### Density and volume per atom computed for crystals of three elements

For 15 crystals of three elements, the density and volume per atom were calculated at the PBE level using VASP. The results are collected in the following table. The mean atomic mass column is derived from the formula of each crystal, not calculated.

```
crystal   structure  mean atomic mass (u)  density (g/cm³)  volume per atom (Å³)
KPrI4         P-6m2                   115             2.58                 73.88
Sc5SbSe2      P-6m2                    63             2.42                 43.25
Cd3TeSe2     P6_3mc                   104             5.39                 31.96
Ge2Bi2S      Cmc2_1                   119             6.25                 31.64
La2SiF2        P4mm                    69             3.70                 30.84
CsTl2H3      P6/mmm                    91             6.44                 23.40
SiPbAs       P4/nmm                   103             7.35                 23.37
CaPtSe2      P6_3mc                    98             7.23                 22.56
SiGe3Sn2      P-3m1                    81             6.17                 21.70
NaYC         P4/nmm                    41             3.18                 21.56
LaTl3H6      P4/mmm                    76             7.35                 17.13
CdSb2O4       F-43m                    60             5.94                 16.76
Zr3CN3        Pm-3m                    47             5.77                 13.47
Be2SeO2      P4/mmm                    26             3.33                 12.87
Li3ZrN2      I4/mmm                    23             3.06                 12.67
```

The volume per atom is largest for KPrI4 and smallest for Li3ZrN2, at 73.88 Å³ and 12.67 Å³ respectively. In general, the higher the mean atomic mass, the larger the volume per atom, although the trend is not strict. Compare SiPbAs and Sc5SbSe2: the mean atomic mass is 103 u for SiPbAs and 63 u for Sc5SbSe2, so SiPbAs has the higher mean atomic mass. Its volume per atom, however, is smaller: 23.37 Å³ against 43.25 Å³. A further exception is CaPtSe2. Its mean atomic mass is higher than that of La2SiF2 (98 u against 69 u), yet its volume per atom is smaller (22.56 Å³ against 30.84 Å³).

With PBE, volumes tend to be slightly too large, and densities correspondingly slightly too low.